Computed formation energies of selected crystals of three elements

The formation energies given here for 8 crystals of three elements are calculated values (PBE, SIESTA). The mean atomic mass in the table is determined by the composition alone and is not an output of the calculations.

| crystal | formation energy (eV/atom) | mean atomic mass (u) |
|---|---|---|
| LuPtSb (half-Heusler) | −1.1311 | 163.94 |
| Ti3MoSi4 (Pm) | −0.6394 | 43.99 |
| ZnAl2Se4 (Aem2) | −0.8318 | 62.18 |
| Zr2CN (Fd-3m) | −1.5184 | 52.12 |
| ZrHfC2 (R-3m) | −0.9962 | 73.43 |
| In2CS (R3m) | 0.2275 | 68.43 |
| PtRhPb4 (Cmme) | −0.0664 | 187.80 |
| Si2GeC (P-4m2) | 0.3242 | 35.20 |

Si2GeC has the highest formation energy of all entries, 0.3242 eV/atom, while Zr2CN has the lowest formation energy, −1.5184 eV/atom. The data give no indication of a systematic dependence of the formation energy on the mean atomic mass.